Crystals that contain nitrogen: minimum direct gap, volume per atom, Young's modulus and bulk modulus

The following table collects the minimum direct gap, volume per atom, Young's modulus and bulk modulus for 9 crystals that contain nitrogen. Every entry comes from a calculation with PBEsol in the unnamed code.

```json
[
  {"crystal": "BN (wurtzite)", "minimum direct gap (eV)": 8.212, "volume per atom (Å³)": 5.88, "Young's modulus (GPa)": 873.1, "bulk modulus (GPa)": 385.55},
  {"crystal": "Sc4AlN5 (I4/m)", "minimum direct gap (eV)": 1.071, "volume per atom (Å³)": 10.65, "Young's modulus (GPa)": 388.9, "bulk modulus (GPa)": 217.68},
  {"crystal": "Sc3Al2InN6 (Cm)", "minimum direct gap (eV)": 1.182, "volume per atom (Å³)": 10.46, "Young's modulus (GPa)": 348.6, "bulk modulus (GPa)": 216.38},
  {"crystal": "Sc2GaIn2N5 (C2/m)", "minimum direct gap (eV)": 1.560, "volume per atom (Å³)": 11.41, "Young's modulus (GPa)": 293.3, "bulk modulus (GPa)": 196.76},
  {"crystal": "Y2Sc5InN8 (P4/mmm)", "minimum direct gap (eV)": 0.162, "volume per atom (Å³)": 12.19, "Young's modulus (GPa)": 330.6, "bulk modulus (GPa)": 194.40},
  {"crystal": "YSc2InN4 (P2/m)", "minimum direct gap (eV)": 0.705, "volume per atom (Å³)": 12.30, "Young's modulus (GPa)": 308.4, "bulk modulus (GPa)": 190.22},
  {"crystal": "Al3Ga2InN6 (Cm)", "minimum direct gap (eV)": 1.951, "volume per atom (Å³)": 11.53, "Young's modulus (GPa)": 252.2, "bulk modulus (GPa)": 183.80},
  {"crystal": "Ga6AsN5 (P31m)", "minimum direct gap (eV)": 0.981, "volume per atom (Å³)": 12.84, "Young's modulus (GPa)": 218.9, "bulk modulus (GPa)": 154.82},
  {"crystal": "ZnH4SeN2 (P2_1)", "minimum direct gap (eV)": 2.436, "volume per atom (Å³)": 10.98, "Young's modulus (GPa)": 34.2, "bulk modulus (GPa)": 23.37}
]
```

Of all the crystals listed, Ga6AsN5 has the largest volume per atom, 12.84 Å³, while BN has the smallest, 5.88 Å³. Comparing the columns, crystals with a larger volume per atom mostly have a lower bulk modulus. An exception appears with Y2Sc5InN8 and ZnH4SeN2. Although Y2Sc5InN8 has the larger volume per atom (12.19 Å³ against 10.98 Å³), its bulk modulus of 194.40 GPa is higher than the 23.37 GPa of ZnH4SeN2.